Table of change in volume per atom, substitution energy, distance to the site's neighbours and density of states near the Fermi level for point defects in crystals that contain niobium

We ran HSE06 calculations in the unnamed code for 6 point defects in crystals that contain niobium and report their change in volume per atom, substitution energy, distance to the site's neighbours and density of states near the Fermi level in the following table.

```
crystal    crystal structure                      defect  change in volume (%)  substitution energy (eV)  mean distance to neighbours (Å)  DOS within 0.4 eV of the Fermi level (states/eV per atom)
Nb                       bcc  Pt-doped, cell of 32 atoms                 -0.85                     -2.04                             2.85                                                        1.1
Nb3Te                  Pm-3n  Se-doped, cell of 32 atoms                 -0.81                      0.31                             2.89                                                        0.4
Nb2C               CdI2 type  Si-doped, cell of 27 atoms                  3.12                      3.40                             2.36                                                        0.3
Ta2Nb4C3                  Cm  Mo-doped, cell of 27 atoms                 -0.77                      0.83                             2.15                                                        0.3
TaNb3Al12               P2/m  Ni-doped, cell of 32 atoms                 -0.21                      0.83                             2.79                                                        0.2
NbN                NiAs type   B-doped, cell of 36 atoms                  0.64                      1.98                             2.20                                                        0.2
```

As a rule, the change in volume per atom tends to be larger where the substitution energy is higher. The defect energies are given for neutral defects, with atoms exchanged with the pure elements.